Here are the bulk modulus and volume per atom I got for 6 crystals that contain carbon. All values were calculated in the unnamed code with HSE03.

| crystal | bulk modulus (GPa) | volume per atom (Å³) |
|---|---|---|
| HfTi3CN3 (Pm-3m) | 292 | 10.13 |
| HfTa3CN3 (Pm-3m) | 338 | 10.89 |
| HfNb3CN3 (Pm-3m) | 322 | 10.92 |
| Zr3HfCN3 (Pm-3m) | 268 | 12.05 |
| Cu2AgC3S3N3 (Cm) | 35 | 19.64 |
| CuAg2C3S3N3 (Cm) | 29 | 21.55 |

Of all the crystals in the table, CuAg2C3S3N3 came out with the largest volume per atom, 21.55 Å³, while HfTi3CN3 came out with the smallest volume per atom, 10.13 Å³. Crystals with a larger volume per atom mostly had a lower bulk modulus. One exception was HfTa3CN3: its volume per atom was larger than that of HfTi3CN3 (10.89 Å³ against 10.13 Å³), yet its bulk modulus was higher (338 GPa against 292 GPa).